This table covers 6 crystals of space group R3m that contain arsenic. Its columns hold the lattice parameter a and band gap, which we obtain from RPBE calculations in SIESTA.

| crystal | a (Å) | band gap (eV) |
|---|---|---|
| Al2AsP | 4.0118 | 1.49 |
| Al5As3P2 | 4.0294 | 1.56 |
| Al8As5P3 | 4.0315 | 1.47 |
| GaAlAs2 | 4.1144 | 0.70 |
| AlInAs2 | 4.2698 | 0.31 |
| MgSnAs2 | 4.4175 | 0.00 |

MgSnAs2 has the largest lattice parameter a in the table, 4.4175 Å, and Al2AsP has the smallest lattice parameter a, 4.0118 Å. Crystals with a larger band gap mostly have a smaller lattice parameter a.

Compare Al5As3P2 and Al2AsP. The band gap of Al5As3P2 is larger, 1.56 eV against 1.49 eV, but its lattice parameter a is larger: 4.0294 Å against 4.0118 Å. Splitting the table, we find a mean lattice parameter a of 4.0242 Å among the 3 crystals that contain phosphorus and 4.2672 Å among the remaining ones.